We ran PBE calculations in VASP 6.6.1 for 7 crystals of space group P4/mmm, and the table gives their formation energy, mean nearest-neighbour distance and maximum zone-centre phonon frequency without LO shift.

| crystal | formation energy (eV/atom) | mean nearest-neighbour distance (Å) | max. phonon at Γ, no LO shift (cm⁻¹) |
|---|---|---|---|
| LiHgO | -0.87 | 2.19 | 364 |
| YInN2 | -0.68 | 2.41 | 445 |
| YGa5Co | -0.47 | 2.62 | 245 |
| Cs2GePbCl6 | -1.44 | 2.94 | 229 |
| Cs2GePbBr6 | -1.28 | 3.09 | 145 |
| Cs2GePbI6 | -1.02 | 3.30 | 108 |
| CdPbI4 | -0.49 | 3.36 | 101 |

Of all entries, YInN2 has the highest maximum zone-centre phonon frequency without LO shift (445 cm⁻¹) and CdPbI4 the lowest maximum zone-centre phonon frequency without LO shift (101 cm⁻¹). Crystals with a larger mean nearest-neighbour distance mostly have a lower maximum zone-centre phonon frequency without LO shift.

An exception appears with YInN2 (mean nearest-neighbour distance 2.41 Å, maximum zone-centre phonon frequency without LO shift 445 cm⁻¹) and LiHgO (mean nearest-neighbour distance 2.19 Å, maximum zone-centre phonon frequency without LO shift 364 cm⁻¹): the crystal with the larger mean nearest-neighbour distance, YInN2, has the higher maximum zone-centre phonon frequency without LO shift. Of the crystals in the table, 4 contain lead. Their mean maximum zone-centre phonon frequency without LO shift is 146 cm⁻¹, and that of the others is 351 cm⁻¹. The maximum zone-centre phonon frequency without LO shift drops steadily along Cs2GePbCl6 229 cm⁻¹, Cs2GePbBr6 145 cm⁻¹, Cs2GePbI6 108 cm⁻¹, where a single element is replaced by the next one down its group.